# Results for crystals of space group R-3 that contain oxygen: formation energy, volume per atom and density

Listed below are the formation energy, volume per atom and density of 17 crystals of space group R-3 that contain oxygen, as calculated with PBEsol in Quantum ESPRESSO. Unlike the other columns, the mean atomic mass is simply worked out from the formula.

```
crystal     formation energy (eV/atom)  volume per atom (Å³)  density (g/cm³)  mean atomic mass (u)
VAlO3                            -2.67                   9.2             4.53                    25
Li2TaVO6                         -2.52                   9.8             5.81                    34
La2MgGeO6                        -2.94                  11.6             6.74                    47
ZnSiO3                           -2.26                   9.0             5.21                    28
BaBiO3                           -1.86                  16.5             7.95                    79
TiZnO3                           -2.48                  10.2             5.23                    32
La2AlInO6                        -2.96                  12.3             6.95                    52
Ba2LaRuO6                        -2.46                  15.4             6.58                    61
Ba2TaSbO6                        -2.59                  15.1             7.39                    67
Na2TaNbO6                        -2.64                  11.9             5.82                    42
SrLa2FeO6                        -2.68                  13.6             6.32                    52
MnBO3                            -2.06                   8.7             4.33                    23
V2InTlO6                         -1.61                  23.6             3.63                    52
KNbO3                            -2.60                  15.0             3.99                    36
Ba2CoB6O12                       -2.48                  11.2             4.15                    28
ScGaBi2O6                        -1.97                  12.6             8.28                    63
ScIn3O6                          -2.14                  12.4             6.50                    49
```

V2InTlO6 has the largest volume per atom of all entries (23.6 Å³), while MnBO3 has the smallest (8.7 Å³). Crystals with a higher mean atomic mass mostly have a larger volume per atom as well. An exception: La2AlInO6 has a mean atomic mass of 52 u and KNbO3 one of 36 u, so the mean atomic mass of La2AlInO6 is higher. Even so, the volume per atom of La2AlInO6 (12.3 Å³) is smaller than that of KNbO3 (15.0 Å³). The 3 crystals that contain indium have a mean volume per atom of 16.1 Å³, while the others average 12.1 Å³.